Calculations with HSE06@PBE, performed in GPAW 26.7.0, provide the electron affinity, ionisation energy and minimum direct gap of 15 films that contain niobium, which are shown in the table. Before these calculations, the structures had been relaxed with PBE.

| crystal | crystal structure | film | electron affinity (eV) | ionisation energy (eV) | minimum direct gap (eV) |
|---|---|---|---|---|---|
| YNbO4(110) | C2/c | 4.8 Å | 1.60 | 7.384 | 5.86 |
| LiNbO3(10-11) | R-3 | 17.3 Å | 3.01 | 8.597 | 5.60 |
| MgNb2O6(100) | P-42_1m | 9.5 Å | 3.91 | 8.943 | 5.06 |
| TaNbO5(010) | P2_1/m | 7.7 Å | 3.35 | 7.742 | 5.04 |
| MgTaNbO6(100) | P4_2nm | 9.5 Å | 4.33 | 9.163 | 4.83 |
| NbBO4(110) | I4_1/amd | 8.9 Å | 4.43 | 9.118 | 4.69 |
| Li2TaNbO6(11-20) | R-3 | 7.8 Å | 3.48 | 8.107 | 4.63 |
| Na2Nb2SO5(10-11) | – | 9 Å, S at the surface | 2.86 | 7.129 | 4.32 |
| Nb2O5(100) | C2/m | 19.4 Å | 3.68 | 7.064 | 3.96 |
| NbGaO4(100) | Cmmm | 6.5 Å | 5.20 | 8.933 | 3.86 |
| Li2NbBiO6(11-20) | R-3 | 5.3 Å | 5.43 | 7.997 | 2.60 |
| LiNbS3(11-20) | R3c | 12.6 Å | 4.74 | 6.630 | 1.89 |
| LiNbO2(11-20) | P6_3/mmc | 7.3 Å | 2.29 | 3.176 | 0.89 |
| NaNbS2(10-10) | P6_3/mmc | 5.9 Å | 3.74 | 4.321 | 0.79 |
| NbN(110) | I4_1md | 7.2 Å | 2.35 | 2.802 | 0.45 |

The minimum direct gap ranges from 0.45 eV for NbN(110) to 5.86 eV for YNbO4(110). A larger minimum direct gap usually goes together with a higher ionisation energy in this table.

The comparison of YNbO4(110) with NbBO4(110) runs against this pattern. Although YNbO4(110) has a larger minimum direct gap (5.86 eV versus 4.69 eV), its ionisation energy of 7.384 eV is lower than that of NbBO4(110) (9.118 eV). Another case that runs against the tendency involves TaNbO5(010) and NbGaO4(100). The minimum direct gap is larger for TaNbO5(010), at 5.04 eV, than for NbGaO4(100), at 3.86 eV, whereas the ionisation energy is lower for TaNbO5(010) (7.742 eV) than for NbGaO4(100) (8.933 eV). Grouping the table shows a difference in minimum direct gap: a mean of 4.28 eV for the 12 crystals that contain oxygen, and 1.04 eV for the rest.